All values in the table are calculated. They cover the volume per atom and band gap of 11 crystals that contain oxygen and come from PBEsol runs in VASP 6.6.1.

```
crystal    structure  volume per atom (Å³)  band gap (eV)
LiLaO2      P6_3/mmc                17.504            3.1
K4HfCO6         Imm2                17.422            3.3
LaScO3          C2/m                15.960            2.9
Na4VInO6          Cm                14.868            2.7
Sr2CaWO6      P2_1/c                13.752            3.1
CsLiTa2O6        R3m                13.244            2.7
LaScNb2O8        I-4                12.236            3.5
Ti2FeSeO3         Cm                12.186            0.0
HfTa3O8         C2/m                11.885            0.0
MgZnCd2O4     P4/mmm                11.600            0.0
P2SO2         I4/mmm                11.355            0.0
```

At the top end, LiLaO2 reaches a volume per atom of 17.504 Å³, and at the bottom end P2SO2 has 11.355 Å³. On the whole, the volume per atom is larger where the band gap is larger. Not every pair fits. LaScNb2O8 has a band gap of 3.5 eV and LaScO3 one of 2.9 eV, yet the volume per atom of LaScNb2O8 (12.236 Å³) is smaller than that of LaScO3 (15.960 Å³). These calculations say nothing about whether every crystal here can be made, and some are known only on paper.